# Computed substitution energy and distance to the site's neighbours of carbon-doped crystals that contain nitrogen

The table below collects the substitution energy and distance to the site's neighbours of 12 carbon-doped crystals that contain nitrogen, all of which were calculated at the PET-OMat-S level with UPET.

```
crystal,crystal structure,defect,substitution energy (eV),mean distance to neighbours (Å)
ScAlN2,R-3m,"C-doped, cell of 28 atoms",3.72,2.16
Mg2SiSnN4,I-4,"C-doped, cell of 40 atoms",3.72,1.83
Ga3AlN4,P3m1,"C-doped, cell of 32 atoms",3.87,1.94
HfTiN2,P4/mmm,"C-doped, +2% biaxial strain in the (001) plane, cell of 32 atoms",1.51,2.20
Sc4InN5,C2/m,"C-doped, cell of 30 atoms",3.32,2.28
ZnAlNO,Pca2_1,"C-doped, cell of 32 atoms",4.17,1.94
LaTaN2O,Fmmm,"C-doped, cell of 30 atoms",3.35,2.10
CrW2MoN4,Cm,"C-doped, cell of 24 atoms",0.33,2.12
YScAl4N6,Cm,"C-doped, cell of 36 atoms",4.29,2.00
ScAl5N6,C2/m,"C-doped, cell of 36 atoms",3.78,2.08
Sc3Te3N,P-62m,"C-doped, cell of 28 atoms",3.65,2.01
MgSnN2,P-6m2,"C-doped, cell of 32 atoms",3.62,2.25
```

The distance to the site's neighbours spans the range from 1.83 Å for C-doped Mg2SiSnN4 to 2.28 Å for C-doped Sc4InN5. Taken together, the entries show the distance to the site's neighbours falling as the substitution energy grows in most cases, so that a higher substitution energy mostly goes with a smaller distance to the site's neighbours. One departure from the trend concerns C-doped YScAl4N6 and C-doped Mg2SiSnN4. Although the substitution energy of C-doped YScAl4N6 is higher, at 4.29 eV compared with 3.72 eV, its distance to the site's neighbours is larger, 2.00 Å against 1.83 Å.

Only neutral defects are considered, and their energies are stated for atoms exchanged with the pure elements.